**Calculated defect formation energy, maximum shift of a host atom and maximum gap near the Fermi level for point defects in crystals that contain zinc**

This table holds calculated values of defect formation energy, maximum shift of a host atom and maximum gap near the Fermi level for 8 point defects in crystals that contain zinc. The calculations used HSE06 and were run in the unnamed code.

| crystal | crystal structure | defect | defect formation energy (eV) | max. shift of a host atom (Å) | max. gap near the Fermi level (eV) |
|---|---|---|---|---|---|
| ScZn3GaO6 | R3m | O vacancy (site 1 of 6), cell of 32 atoms | 4.4 | 0.1 | 2.95 |
| Zn3CdHg3Te7 | R3m | Hg-on-Zn antisite (site 1 of 3), cell of 42 atoms | 0.6 | 0.2 | 0.69 |
| Zn3Hg2Se5 | Imm2 | Zn-on-Hg antisite, cell of 30 atoms | -1.1 | 0.2 | 1.21 |
| Zn3Cd4SeS6 | R3m | S vacancy (site 6 of 6), cell of 41 atoms | 2.9 | 0.5 | 1.85 |
| Zn7Te4S3 | Imm2 | S vacancy (site 2 of 2), cell of 27 atoms | 3.5 | 0.6 | 1.66 |
| MgZn6Te2Se5 | R3m | Se vacancy (site 1 of 5), cell of 41 atoms | 3.8 | 0.9 | 1.23 |
| ZnCd4Te4Se | I-4m2 | Cd-on-Te antisite (next to 2 Cd and 2 Zn), cell of 30 atoms | 3.5 | 0.9 | 0.69 |
| ZnN6 | C2 | N vacancy (site 6 of 8), cell of 41 atoms | 0.3 | 1.2 | 2.45 |

In these data, the maximum shift of a host atom does not follow the defect formation energy in any clear way. The maximum shift of a host atom spans from 0.1 Å for the O vacancy in ScZn3GaO6 to 1.2 Å for the N vacancy in ZnN6.

The defects are neutral, and their energies are for atoms exchanged with the pure elements.